The following table gives band gap, electron affinity and ionisation energy for 8 films with (11-20) faces that contain sulfur. The values were obtained with LDA, as implemented in GPAW. Before these calculations, all structures had been relaxed with r2SCAN.

| crystal | crystal structure | film | band gap (eV) | electron affinity (eV) | ionisation energy (eV) |
|---|---|---|---|---|---|
| CuSiAsS(11-20) | R3m | 9.4 Å | 0.3 | 5.0 | 5.3 |
| ZnHgSeS(11-20) | R3m | 8.1 Å | 1.1 | 4.8 | 5.9 |
| Cd2HgTeS2(11-20) | P3m1 | 8.6 Å | 1.1 | 4.7 | 5.8 |
| Mg3HgSe2S2(11-20) | P3m1 | 10.4 Å | 1.7 | 4.4 | 6.1 |
| GeSnSeS(11-20) | R3m | 8.0 Å | 0.9 | 4.1 | 5.0 |
| Zn2BeS3(11-20) | P3m1 | 7.3 Å | 2.8 | 3.6 | 6.4 |
| YTlS2(11-20) | R-3m | 4.0 Å | 2.3 | 3.4 | 5.7 |
| Ca3SeS2(11-20) | P-6m2 | 10.0 Å | 1.9 | 2.7 | 4.6 |

In this set, Ca3SeS2(11-20) has the smallest electron affinity, 2.7 eV, and CuSiAsS(11-20) the largest, 5.0 eV. The electron affinity and the band gap tend to run in opposite directions: a larger electron affinity usually comes with a smaller band gap. Zn2BeS3(11-20) and Ca3SeS2(11-20) run against this tendency. The electron affinity is 3.6 eV for Zn2BeS3(11-20) and 2.7 eV for Ca3SeS2(11-20), but the band gap of Zn2BeS3(11-20), 2.8 eV, is larger than that of Ca3SeS2(11-20), 1.9 eV.